## Table of gap between filled and empty levels and defect formation energy for point defects in crystals that contain sulfur

The table lists the gap between filled and empty levels and defect formation energy of 16 point defects in crystals that contain sulfur, as calculated with PBEsol in VASP.

```
crystal      crystal structure                                             defect  gap between filled and empty levels (eV)  defect formation energy (eV)
SrS2                    I4/mcm                        S vacancy, cell of 23 atoms                                     1.373                         1.138
Cd5HgS6                     Pm          S vacancy (site 4 of 6), cell of 23 atoms                                     1.307                         2.138
GaCuSeS             I2_12_12_1                  Se interstitial, cell of 33 atoms                                     0.515                         2.211
Cd3TeSeS                  P3m1                       Se vacancy, cell of 23 atoms                                     0.379                         2.777
Zn6TeSe3S2                P3m1   Se-on-S antisite (site 2 of 2), cell of 36 atoms                                     0.333                         0.189
Ge3TeSeS                  P3m1                       Se vacancy, cell of 23 atoms                                     0.304                         2.111
KPH2SO3                     Cm                        H vacancy, cell of 31 atoms                                     0.025                         2.437
Pb3SeS2                  P-3m1                        S vacancy, cell of 23 atoms                                     0.000                         2.048
Sb4Se5S                      –  Se vacancy (site 1 of 3), sheet, cell of 19 atoms                                     0.000                         1.724
AlIn3S6                     R3                   H interstitial, cell of 31 atoms                                     0.000                         1.008
LiSbS3                     R3c                   S interstitial, cell of 31 atoms                                     0.000                         0.037
ZnCdSeS                   P3m1                 Cd-on-S antisite, cell of 36 atoms                                     0.000                         3.870
Zn6SeS5                   P3m1         Zn vacancy (site 6 of 6), cell of 35 atoms                                     0.000                         4.036
Zr2SiGeS2                P-4m2                       Ge vacancy, cell of 23 atoms                                     0.000                         2.139
SnPb3TeSe2S               Pmmm                       Se vacancy, cell of 31 atoms                                     0.000                         2.150
Zn5Te2Se2S                 R3m        Zn vacancy (next to 4 Te), cell of 29 atoms                                     0.000                         1.551
```

Values of defect formation energy extend from 0.037 eV, calculated for the S interstitial in LiSbS3, up to 4.036 eV, calculated for the Zn vacancy in Zn6SeS5. The defect formation energy and the gap between filled and empty levels vary largely independently of each other in the table. Crystals that contain cadmium, 3 in number, average 2.928 eV in defect formation energy, while the remaining crystals average 1.752 eV. The defects are neutral, and their energies refer to atoms exchanged with the pure elements.